## Mean nearest-neighbour distance, band gap, surface energy and electron affinity for a set of films with (100) faces

Listed below are the mean nearest-neighbour distance, band gap, surface energy and electron affinity of 8 films with (100) faces, as calculated with LDA in GPAW.

```
crystal	crystal structure	film	mean nearest-neighbour distance (Å)	band gap (eV)	surface energy (J/m²)	electron affinity (eV)
CsPbBr3(100)	I4/mcm	15.9 Å	2.99	1.9	0.179	3.9
GaTlSe2(100)	I4/mcm	15.6 Å	2.61	0.4	0.280	5.2
Ga2InAs3(100)	Imm2	8.1 Å	2.45	0.9	0.713	4.2
Al3As2P(100)	I-4m2	3.9 Å	2.33	1.9	0.797	3.9
BeGaAgS3(100)	P-1	14.6 Å	2.17	0.9	1.009	5.5
Si2GeC(100)	Pmn2_1	6.7 Å	1.97	0.3	1.364	4.7
ZnGeN2(100)	Pna2_1	13.5 Å	1.85	1.1	2.000	4.6
GeO2(100)	rutile	4.4 Å	1.82	2.6	1.368	6.3
```

- At the top end of the band gap range stands GeO2(100) with 2.6 eV. The bottom end is Si2GeC(100) with 0.3 eV.
- Sorting the entries by mean nearest-neighbour distance does not put them in any recognisable order of band gap.
- For the crystals that contain gallium, 3 in number, the mean band gap is 0.7 eV. The rest come to 1.6 eV.
- ZnGeN2(100) and GeO2(100) have nearly the same mean nearest-neighbour distance (1.85 Å and 1.82 Å) but clearly different band gap: 1.1 eV against 2.6 eV.